**Maximum shift of a host atom and density of states near the Fermi level of point defects in crystals that contain tungsten**

Here we look at 12 point defects in crystals that contain tungsten. Their maximum shift of a host atom and density of states near the Fermi level, given in the table, come from calculations with PBE carried out in VASP 6.6.1.

| crystal | crystal structure | defect | max. shift of a host atom (Å) | DOS within 0.4 eV of the Fermi level (states/eV per atom) |
|---|---|---|---|---|
| WMoN2 | Cmce | N vacancy (next to 4 Mo and 2 W), cell of 31 atoms | 0.10 | 0.410 |
| HfWN2 | P-6 | W-on-Hf antisite (6-fold site), cell of 36 atoms | 0.07 | 0.274 |
| W | bcc | N interstitial, cell of 33 atoms | 0.34 | 0.533 |
| HfWO4 | P4/mmm | O vacancy, cell of 23 atoms | 0.55 | 0.377 |
| NbWMoSi6 | Fmm2 | B interstitial, cell of 28 atoms | 0.25 | 0.187 |
| WSn3S8 | R-3m | S interstitial, cell of 25 atoms | 1.05 | 0.294 |
| WSi2 | I4/mmm | O interstitial, +1% biaxial strain in the (001) plane, cell of 28 atoms | 0.27 | 0.196 |
| WB2 | P6_3/mmc | O interstitial, cell of 49 atoms | 0.34 | 0.274 |
| TaW3N4 | Amm2 | N vacancy (next to 1 Ta and 5 W), cell of 23 atoms | 0.09 | 0.355 |
| WMo7N8 | Cm | Mo vacancy (site 3 of 5), cell of 31 atoms | 0.17 | 0.455 |
| ReWO6 | P4/mmm | Re-on-W antisite, cell of 32 atoms | 0.02 | 0.202 |
| Cr2W2CN | P4mm | W vacancy (next to 4 C and 1 N), cell of 23 atoms | 0.13 | 0.494 |

Sorting the crystals by density of states near the Fermi level leaves the maximum shift of a host atom scattered, so within this table the two are not clearly related. The maximum shift of a host atom ranges from 0.02 Å for the Re-on-W antisite in ReWO6 up to 1.05 Å for the S interstitial in WSn3S8. Taking the 5 crystals that contain nitrogen as one group, we find a mean maximum shift of a host atom of 0.11 Å, and for all other crystals 0.40 Å.